# The elastic constant C44, c-axis thermal expansion coefficient at 300 K, transverse speed of sound and volume per atom of selected crystals that contain aluminium, as calculated

What follows is a table of elastic constant C44, c-axis thermal expansion coefficient at 300 K, transverse speed of sound and volume per atom for 14 crystals that contain aluminium, computed with VASP 6.6.1 at the PBEsol level.

\begin{tabular}{lrrrr}
\hline
crystal & C44 (GPa) & c-axis thermal expansion coefficient at 300 K (×10⁻⁶/K) & transverse speed of sound (km/s) & volume per atom (Å³) \\
\hline
Al3Sb2P (P3m1) & 28 & 2.59 & 2.92 & 26.18 \\
AlAg (NiAs type) & 34 & 13.97 & 2.10 & 16.25 \\
SrAl2Si2 (P-3m1) & 35 & 14.71 & 3.62 & 22.15 \\
Al3GaAs3P (R3m) & 37 & 4.09 & 3.33 & 22.23 \\
Al2InP2N (P3m1) & 37 & 2.35 & 3.52 & 18.46 \\
AlCl3 (R-3c) & 42 & 15.99 & 3.52 & 19.95 \\
Al3Cu (P4/mmm) & 46 & 17.18 & 3.60 & 14.72 \\
Al2Ni (P-3m1) & 59 & 8.36 & 3.40 & 13.52 \\
AlB2SbP2 (P3m1) & 64 & 2.29 & 4.34 & 16.64 \\
TiAlRu2 (P4/mmm) & 85 & 7.42 & 3.53 & 13.66 \\
TaAl2 (P6/mmm) & 89 & 16.39 & 2.55 & 15.96 \\
Al5W (P6\_322) & 112 & 9.20 & 4.21 & 15.16 \\
YScAlN3 (P3m1) & 125 & 8.99 & 4.96 & 11.25 \\
Al2GaN3 (P-3m1) & 163 & 8.28 & 6.04 & 8.66 \\
\hline
\end{tabular}

The c-axis thermal expansion coefficient at 300 K ranges from 2.29 ×10⁻⁶/K for AlB2SbP2 up to 17.18 ×10⁻⁶/K for Al3Cu. There is no evident connection between the c-axis thermal expansion coefficient at 300 K and the volume per atom of the crystals listed here. Splitting the table into the 4 crystals that contain phosphorus and all others gives mean c-axis thermal expansion coefficients at 300 K of 2.83 ×10⁻⁶/K and 12.05 ×10⁻⁶/K, respectively.